Shear modulus and volume per atom for a set of crystals that contain mercury

This table summarises the shear modulus and volume per atom of 10 crystals that contain mercury. The values are not measured but were calculated with PET-OMAD-S in UPET 0.3.1.

\begin{tabular}{lrrr}
\hline
crystal & structure & shear modulus (GPa) & volume per atom (Å³) \\
\hline
In2HgTe4 & I-4 & 13.86 & 34.33 \\
ZnHg3Te2Se2 & Cm & 14.57 & 29.85 \\
Cd7HgTe2Se6 & Amm2 & 14.17 & 29.65 \\
Cd2Hg3Se2S3 & R3m & 14.01 & 26.42 \\
MgHg2SeS2 & I-4m2 & 15.26 & 25.38 \\
HgSe2 & Pa-3 & 11.73 & 24.99 \\
MgHg2S3 & I-4m2 & 15.51 & 24.30 \\
Zn2CdHgS4 & P3m1 & 22.36 & 22.01 \\
LiHg & CsCl type & 16.74 & 17.20 \\
Ti3Hg & Cu3Au type & 35.18 & 16.92 \\
\hline
\end{tabular}

At the extremes of the table are Ti3Hg, whose shear modulus of 35.18 GPa is the highest shear modulus listed, and HgSe2, whose shear modulus of 11.73 GPa is the lowest shear modulus. Crystals with a higher shear modulus tend, on the whole, to have a smaller volume per atom. ZnHg3Te2Se2 departs from this trend. Its shear modulus is higher than that of HgSe2 (14.57 GPa against 11.73 GPa), yet its volume per atom is larger (29.85 Å³ against 24.99 Å³).